**Mean nearest-neighbour distance, work function and surface energy of films that contain iridium**

The table lists mean nearest-neighbour distance, work function and surface energy for 12 films that contain iridium. All values were calculated with LDA in VASP 6.6.1.

```
crystal            crystal structure    film  mean nearest-neighbour distance (Å)  work function (eV)  surface energy (J/m²)
VIrO4(100)                      Cmmm  12.6 Å                                 1.88                6.30                    1.4
PtIr(10-10)                     R-3m   4.0 Å                                 2.59                5.77                    2.5
Pd3Ir(10-10)                   P-3m1   4.7 Å                                 2.58                5.65                    2.0
GaIr(110)                  CsCl type  10.8 Å                                 2.54                5.26                    1.4
IrSbS(100)                    Pmn2_1   7.7 Å                                 2.35                5.17                    1.7
IrWO4(010)                      Cmmm  13.3 Å                                 1.95                5.13                    1.3
PtIrGe2(100)                  Pmn2_1   5.5 Å                                 2.43                5.01                    1.8
PtIrSi2(100)                  Pmn2_1   3.5 Å                                 2.36                4.84                    1.8
IrMo(11-20)                  WC type   5.5 Å                                 2.58                4.81                    3.4
AlIr(11-20)                     R-3m   8.4 Å                                 2.54                4.72                    2.4
InIrBi(110)             half-Heusler   6.8 Å                                 2.72                4.59                    1.0
In2CuIrSn2(11-20)               R-3m   4.5 Å                                 2.65                4.58                    1.0
```

The work function is almost equal for PtIrSi2(100) (4.84 eV) and IrMo(11-20) (4.81 eV). The surface energy is not: 1.8 J/m² for PtIrSi2(100), 3.4 J/m² for IrMo(11-20). Here the work function says little about the surface energy. No clear trend is seen.